This table gives defect formation energy, maximum shift of a host atom and outward shift of the neighbours for 12 niobium vacancies in crystals that contain niobium. None of these values are measured. They come from PET-OMat-S calculations carried out in UPET.

<table>
<tr><th>crystal</th><th>crystal structure</th><th>defect</th><th>defect formation energy (eV)</th><th>max. shift of a host atom (Å)</th><th>mean outward shift of neighbours (Å)</th></tr>
<tr><td>TiNbSi4</td><td>Amm2</td><td>Nb vacancy, cell of 29 atoms</td><td>2.38</td><td>0.186</td><td>−0.11</td></tr>
<tr><td>ZrNb3C4</td><td>R-3m</td><td>Nb vacancy (site 2 of 2), cell of 31 atoms</td><td>4.60</td><td>0.064</td><td>0.03</td></tr>
<tr><td>Nb2PC</td><td>P6_3/mmc</td><td>Nb vacancy, cell of 31 atoms</td><td>3.43</td><td>0.086</td><td>0.00</td></tr>
<tr><td>LiNbS2</td><td>P6_3/mmc</td><td>Nb vacancy, cell of 31 atoms</td><td>4.57</td><td>0.146</td><td>0.02</td></tr>
<tr><td>Ti2TaNbRu4</td><td>P4/mmm</td><td>Nb vacancy, cell of 31 atoms</td><td>0.97</td><td>0.084</td><td>−0.01</td></tr>
<tr><td>Nb2AsC</td><td>P6_3/mmc</td><td>Nb vacancy, cell of 31 atoms</td><td>3.15</td><td>0.083</td><td>0.01</td></tr>
<tr><td>Nb3Au</td><td>Pm-3n</td><td>Nb vacancy, cell of 31 atoms</td><td>2.05</td><td>0.045</td><td>−0.02</td></tr>
<tr><td>Na2TaNbO6</td><td>R3</td><td>Nb vacancy, cell of 39 atoms</td><td>16.01</td><td>0.339</td><td>0.26</td></tr>
<tr><td>NbSi2</td><td>P6_222</td><td>Nb vacancy, cell of 26 atoms</td><td>4.11</td><td>0.145</td><td>−0.05</td></tr>
<tr><td>Nb</td><td>bcc</td><td>Nb vacancy, cell of 31 atoms</td><td>2.65</td><td>0.096</td><td>−0.10</td></tr>
<tr><td>TaNbC2</td><td>P2/m</td><td>Nb vacancy (site 2 of 2), cell of 23 atoms</td><td>3.85</td><td>0.065</td><td>0.02</td></tr>
<tr><td>NbC</td><td>zinc blende</td><td>Nb vacancy, cell of 31 atoms</td><td>4.20</td><td>0.162</td><td>0.16</td></tr>
</table>

Of all the crystals listed, the Nb vacancy in Na2TaNbO6 has the highest defect formation energy, at 16.01 eV. The lowest value belongs to the Nb vacancy in Ti2TaNbRu4, at 0.97 eV. Crystals with a higher defect formation energy mostly have a larger outward shift of the neighbours as well, though this is a tendency and not a strict rule. The Nb vacancy in NbSi2 and the Nb vacancy in Nb2AsC go against this trend. The Nb vacancy in NbSi2 has the higher defect formation energy of the two (4.11 eV against 3.15 eV), yet its outward shift of the neighbours (−0.05 Å) is smaller than that of the Nb vacancy in Nb2AsC (0.01 Å). The Nb vacancy in Nb and the Nb vacancy in Ti2TaNbRu4 do not follow the tendency either. Although the defect formation energy of the Nb vacancy in Nb is higher (2.65 eV versus 0.97 eV), the Nb vacancy in Nb has an outward shift of the neighbours that is smaller than that of the Nb vacancy in Ti2TaNbRu4, −0.10 Å versus −0.01 Å. Of the crystals in the table, 3 contain tantalum. Their mean defect formation energy is 6.94 eV, while the others average 3.46 eV. For the defects, two points apply: they are neutral, and their energies are for atoms exchanged with the pure elements.